Comparing electron affinity and ionisation energy across films that contain tellurium

For this part of the report we calculated the electron affinity and ionisation energy of 9 films that contain tellurium using LDA in CP2K, and the results are collected in the table. We did not relax the structures in this step. They had already been relaxed with PBEsol.

| crystal | crystal structure | film | electron affinity (eV) | ionisation energy (eV) |
|---|---|---|---|---|
| GaIn3Te4(100) | I-42m | 12.4 Å | 4.790 | 4.88 |
| ZnHg4Te4Se(11-20) | R3m | 4.5 Å | 3.742 | 5.29 |
| InMo3Te3(0001) | P6_3/m | 9.1 Å | 4.675 | 4.81 |
| KAlTe2(101) | I4/mcm | 8.0 Å | 3.028 | 4.91 |
| LaSbTe(100) | P4/nmm | 8.7 Å | 4.434 | 4.55 |
| Ge3SnTe2Se2(010) | Cm | 8.2 Å | 4.209 | 4.84 |
| CsInTe3(010) | P2_1/c | 13.3 Å | 3.276 | 4.35 |
| Cd3HgTe4(010) | Cm | 9.2 Å | 4.014 | 5.45 |
| Ge3TeSeS(010) | Cm | 5.9 Å | 4.326 | 4.91 |

Knowing the electron affinity of a crystal in this table does not tell us much about its ionisation energy. The ionisation energy ranges from 4.35 eV for CsInTe3(010) up to 5.45 eV for Cd3HgTe4(010).